Crystals of space group P4/mmm compared by minimum direct gap, mean nearest-neighbour distance and density

Calculated values of minimum direct gap, mean nearest-neighbour distance and density are tabulated for 9 crystals of space group P4/mmm. The method is PBE and the program Quantum ESPRESSO.

```
crystal    minimum direct gap (eV)  mean nearest-neighbour distance (Å)  density (g/cm³)
KNaCl2                       4.653                                 3.05             1.95
KHf2BiO6                     2.755                                 2.22             8.29
CaTi2SnO6                    1.754                                 2.11             4.85
Tl5ICl4                      2.417                                 3.29             6.01
SrMgBr4                      2.026                                 3.05             3.91
LiTi2BiO6                    2.350                                 2.09             5.76
LiZr2BiO6                    2.402                                 2.22             5.82
Na5ICl4                      2.839                                 2.96             2.40
LuYGa2O6                     3.085                                 2.06             7.47
```

At 4.653 eV, the minimum direct gap of KNaCl2 is the largest in the table. That of CaTi2SnO6, 1.754 eV, is the smallest. The minimum direct gap does not follow the mean nearest-neighbour distance in any evident way in these data. The 3 crystals that contain chlorine have a mean minimum direct gap of 3.303 eV. The others average 2.395 eV.

Whether each of these crystals can be made is not something such calculations reveal, and some are known only on paper.